### The gap between filled and empty levels and maximum atomic spin moment of point defects in crystals that contain nitrogen

For this comparison I took 6 point defects in crystals that contain nitrogen and calculated their gap between filled and empty levels and maximum atomic spin moment with BEEF-vdW, using VASP. The structures themselves come from an earlier relaxation with r2SCAN.

| crystal | crystal structure | defect | gap between filled and empty levels (eV) | max. spin moment of an atom (μB) |
|---|---|---|---|---|
| AlN | rock salt | Fe-doped, cell of 32 atoms | 0.2 | 3.79 |
| CuPN2 | I-42d | Sn-doped, cell of 40 atoms | 0.0 | 0.10 |
| Si3Sn3N8 | C2 | Al-doped, cell of 28 atoms | 0.0 | 0.12 |
| Mg2PN3 | Cmc2_1 | In-doped, cell of 48 atoms | 0.1 | 0.25 |
| ZnAlNO | Pmc2_1 | As-doped, cell of 32 atoms | 0.1 | 0.28 |
| Mg3BN3 | P4/mmm | B interstitial, cell of 57 atoms | 0.3 | 0.07 |

The gap between filled and empty levels tells me little about the maximum atomic spin moment here. The two do not seem to be related in any clear way. The largest maximum atomic spin moment in the table belongs to Fe-doped AlN, at 3.79 μB, and the smallest to the B interstitial in Mg3BN3, at 0.07 μB.